The table below lists the maximum zone-centre phonon frequency without LO shift, mean nearest-neighbour distance and minimum optical phonon frequency of 11 crystals of space group P6_3/mmc. All values were calculated with LDA in VASP 6.6.1.

| crystal | max. phonon at Γ, no LO shift (cm⁻¹) | mean nearest-neighbour distance (Å) | min. optical phonon at Γ (cm⁻¹) |
|---|---|---|---|
| BaS | 191.88 | 3.0358 | 60.91 |
| WSe2 | 310.44 | 2.5142 | 25.42 |
| ScInSe3 | 322.41 | 2.6215 | 31.45 |
| MgO | 557.94 | 1.9950 | 297.07 |
| ZrBeSi | 684.47 | 2.3459 | 190.88 |
| InCuO2 | 741.49 | 1.8941 | 37.24 |
| CuScO2 | 769.34 | 1.8700 | 50.67 |
| GaCuO2 | 779.90 | 1.8617 | 51.06 |
| ScAl3C3 | 801.19 | 2.0462 | 55.13 |
| LiO | 849.72 | 1.7593 | 137.47 |
| AlCuO2 | 857.57 | 1.8491 | 75.64 |

Looking down the table, you will see that a lower maximum zone-centre phonon frequency without LO shift mostly comes with a larger mean nearest-neighbour distance, although not in every case. The trend does not hold for ScAl3C3 compared with InCuO2. Although ScAl3C3 has the larger mean nearest-neighbour distance, 2.0462 Å against 1.8941 Å, its maximum zone-centre phonon frequency without LO shift of 801.19 cm⁻¹ is higher than the 741.49 cm⁻¹ of InCuO2.